**Calculated volume per atom and bulk modulus of crystals of three elements**

In the table, calculated values of the volume per atom and bulk modulus are given for 8 crystals of three elements. The calculations were performed with MACE 0.3.16 at the MACE-MPA-0 level.

```
crystal,volume per atom (Å³),bulk modulus (GPa)
NbAlO4 (Pmma),13.6,47
Nb4As2O (P-6m2),16.4,133
Al3Sb2As (P3m1),27.6,57
Mg3ZnO4 (Cmmm),9.8,154
TlAgS (Pnma),25.7,28
Sc3AlN4 (Pmmm),10.8,214
Ga6AsN5 (P3m1),13.1,112
MnCdTe2 (R-3m),26.7,47
```

A higher bulk modulus is, in most cases, accompanied by a smaller volume per atom. A departure from this tendency is seen for Al3Sb2As and TlAgS. Although the bulk modulus of Al3Sb2As (57 GPa) is higher than that of TlAgS (28 GPa), its volume per atom is larger, at 27.6 Å³ against 25.7 Å³.